### Table of lattice parameter a and density for crystals of space group P31m that contain carbon

This table gives the lattice parameter a and density of 9 crystals of space group P31m that contain carbon. The values come from PBEsol calculations run in GPAW.

```
crystal    a (Å)  density (g/cm³)
Ti5SiC6    6.109              4.1
Al6SeC3S2  5.987              3.0
Si5GeC6    5.381              3.7
W5MoSi3C3  5.139             12.7
Ta5SiC6    6.244             11.2
AlMoC      5.167              6.3
ZrMoC      5.399              7.9
Nb5SiC6    6.230              6.3
Si6GeC5    5.562              3.5
```

No clear link between the lattice parameter a and the density appears in these data. The 3 crystals that contain molybdenum have a mean lattice parameter a of 5.235 Å. The other crystals have a mean of 5.919 Å.